**Films with (110) faces and their calculated band gap, electron affinity and ionisation energy**

What you see in the table are the band gap, electron affinity and ionisation energy of 17 films with (110) faces, calculated with HISS using the unnamed plane-wave code. These calculations use structures that were relaxed with a different method, HSE06.

| crystal | crystal structure | film | band gap (eV) | electron affinity (eV) | ionisation energy (eV) |
|---|---|---|---|---|---|
| SrGeF6(110) | Fm-3m | 5.9 Å | 8.65 | 2.416 | 11.07 |
| TiO2(110) | Pbcn | 3.5 Å | 5.73 | 3.708 | 9.44 |
| ZnMoO4(110) | P2/c | 3.6 Å | 5.70 | 3.707 | 9.41 |
| Ca2Ge3O8(110) | C2/m | 10.3 Å | 5.78 | 2.605 | 8.39 |
| ZrO2(110) | P2_1/c | 3.6 Å | 6.20 | 1.920 | 8.12 |
| MgSiO3(110) | Cmcm | 7.7 Å | 5.42 | 2.288 | 7.71 |
| NiMoO4(110) | Cmcm | 9.4 Å | 3.89 | 2.983 | 6.87 |
| Cd2SeS(110) | I-42d | 4.2 Å | 3.28 | 3.467 | 6.75 |
| Sr2SnO4(110) | Cmce | 7.8 Å | 4.78 | 1.744 | 6.52 |
| Cu2SiS3(110) | Cmc2_1 | 10.9 Å | 2.98 | 3.463 | 6.44 |
| Ti3Pb2O8(110) | C2/m | 16.0 Å | 4.07 | 2.362 | 6.43 |
| MgHgTe2(110) | I-42d | 6.8 Å | 2.53 | 3.481 | 6.02 |
| Ga2GeTe(110) | I-42d | 4.2 Å | 1.89 | 3.715 | 5.60 |
| Pb7Se2S5(110) | C2/m | 8.2 Å | 1.88 | 3.421 | 5.30 |
| CdSn4Se5(110) | I4/m | 13.2 Å | 1.06 | 3.584 | 4.65 |
| Sr2ZnAsP(110) | Cmc2_1 | 12.2 Å | 1.43 | 1.652 | 3.08 |
| Ba3ZnN2O(110) | P4/mmm | 5.7 Å | 1.64 | 1.160 | 2.80 |

The band gap and the ionisation energy mostly go up together here. Where the band gap is larger, the ionisation energy is usually higher too. Not every pair fits. For ZrO2(110) the band gap is 6.20 eV and for TiO2(110) it is 5.73 eV, so ZrO2(110) is ahead there. Its ionisation energy, however, is lower: 8.12 eV for ZrO2(110), 9.44 eV for TiO2(110).

The ionisation energy is highest for SrGeF6(110) (11.07 eV) and lowest for Ba3ZnN2O(110) (2.80 eV). Averaged over the 3 crystals that contain zinc, the ionisation energy is 5.10 eV. Over the remaining crystals it is 7.09 eV.